# Computed volume per atom and density of crystals of space group I4/mcm

Here 10 crystals of space group I4/mcm are listed with volume per atom and density. These values were calculated in the unnamed plane-wave code with r2SCAN. The mean atomic mass is taken from the formula, not from the calculations.

| crystal | volume per atom (Å³) | density (g/cm³) | mean atomic mass (u) |
|---|---|---|---|
| VN2 | 7.55 | 5.79 | 26.3 |
| MgO2 | 8.60 | 3.62 | 18.8 |
| Fe2B | 9.15 | 7.41 | 40.8 |
| SrTiO3 | 11.91 | 5.11 | 36.7 |
| KHF2 | 13.26 | 2.45 | 19.5 |
| Al2Cu | 14.40 | 4.52 | 39.2 |
| Ta2Si | 16.01 | 13.48 | 130.0 |
| Al2Pt | 16.06 | 8.59 | 83.0 |
| Al2Au | 17.27 | 8.04 | 83.6 |
| PbSe2 | 27.29 | 7.41 | 121.7 |

The volume per atom and the mean atomic mass tend to rise together in this table. The tendency fails for KHF2 and Fe2B. The volume per atom is 13.26 Å³ for KHF2 and 9.15 Å³ for Fe2B. The mean atomic mass is 19.5 u for KHF2 and 40.8 u for Fe2B, so that of KHF2 is lower. The volume per atom is largest for PbSe2 (27.29 Å³). It is smallest for VN2 (7.55 Å³).